# Films that contain aluminium: maximum atomic spin moment and density of states near the Fermi level

This table covers 6 films that contain aluminium and gives maximum atomic spin moment and density of states near the Fermi level for each. The values come from r2SCAN calculations run in VASP. PBEsol was used for the relaxation that preceded these calculations.

```
crystal,crystal structure,film,max. spin moment of an atom (μB),DOS within 0.2 eV of the Fermi level (states/eV per atom)
AlNi3(311),Cu3Au type,4.2 Å,0.6,0.76
VAl3(100),I4/mmm,5.6 Å,1.7,0.53
AlCoCu(110),half-Heusler,7.7 Å,2.0,0.47
AlFe3(110),Fm-3m,4.0 Å,2.7,0.79
HfMnAl2Ge2(100),–,"8 Å, Hf at the surface",2.8,0.34
MnAlGe(001),P4/nmm,11.7 Å,3.0,0.61
```

Across these rows, density of states near the Fermi level and maximum atomic spin moment vary without a clear pattern. AlFe3(110) has the highest density of states near the Fermi level in the table, 0.79 states/eV per atom. HfMnAl2Ge2(100) has the lowest density of states near the Fermi level, 0.34 states/eV per atom.